The table lists the volume per atom and minimum direct gap of 13 crystals of space group Imm2, as calculated with PBE in VASP. The mean atomic mass is derived from the formula of each crystal rather than calculated.

| crystal | mean atomic mass (u) | volume per atom (Å³) | minimum direct gap (eV) |
|---|---|---|---|
| Si2N2O | 20.0 | 12.283 | 4.69 |
| ZrSiO4 | 30.6 | 24.311 | 4.88 |
| Al5SbP4 | 38.1 | 22.452 | 0.58 |
| YAlInN3 | 45.5 | 12.207 | 1.20 |
| Zn2SnO3 | 49.6 | 14.492 | 0.44 |
| Si4GeSn | 50.6 | 23.236 | 0.33 |
| B3SbAs2 | 50.7 | 15.360 | 1.39 |
| KNa2AuO2 | 52.3 | 21.152 | 0.23 |
| Al6GaSbAs6 | 57.4 | 24.480 | 0.96 |
| MgCd2SeS2 | 65.4 | 26.261 | 1.36 |
| Sr6SiGeO2 | 65.8 | 26.219 | 0.21 |
| Al2GaSb3 | 81.5 | 30.179 | 0.70 |
| Zn2HgSe2S | 86.9 | 24.625 | 0.33 |

Of all crystals in the table, YAlInN3 has the smallest volume per atom (12.207 Å³) and Al2GaSb3 the largest (30.179 Å³). A tendency can be seen for the mean atomic mass to be higher in crystals whose volume per atom is larger.

ZrSiO4 and B3SbAs2 go against this. Although the volume per atom of ZrSiO4 (24.311 Å³) is larger than that of B3SbAs2 (15.360 Å³), a lower mean atomic mass is obtained for ZrSiO4: 30.6 u against 50.7 u. The volume per atom of ZrSiO4, 24.311 Å³, is close to that of Zn2HgSe2S, 24.625 Å³. The mean atomic mass, however, is 30.6 u for ZrSiO4 and 86.9 u for Zn2HgSe2S. It should be kept in mind that some of these crystals exist only on paper. Calculations of this kind do not establish whether they can be made.